### Volume per atom and band gap of crystals that contain aluminium

The table lists the volume per atom and band gap of 8 crystals that contain aluminium. All values were calculated with PBE+D3(BJ) in CP2K 2026.2. The band gaps here come from PBE+D3(BJ), which usually gives values smaller than measured ones. The calculations say nothing about whether each of these crystals can be made. Some are known only on paper.

| crystal | structure | volume per atom (Å³) | band gap (eV) |
|---|---|---|---|
| AlGa2P3 | I-4m2 | 20.33 | 1.685 |
| AlGaInAs3 | Cm | 24.73 | 0.492 |
| AlIn2P3 | P3m1 | 23.78 | 1.183 |
| Al4BiSb3 | Pmm2 | 29.86 | 0.977 |
| Zn5AlAgSn | R3m | 17.35 | 0.000 |
| AlGa6Sb4As3 | R3m | 26.55 | 0.000 |
| AlIn6Sb3As4 | Imm2 | 30.63 | 0.000 |
| AlGa3As2N2 | P3m1 | 16.58 | 0.000 |

The volume per atom and the band gap show no clear relation in this table. For the 4 crystals that contain arsenic, the mean band gap is 0.123 eV, against 0.961 eV for the rest.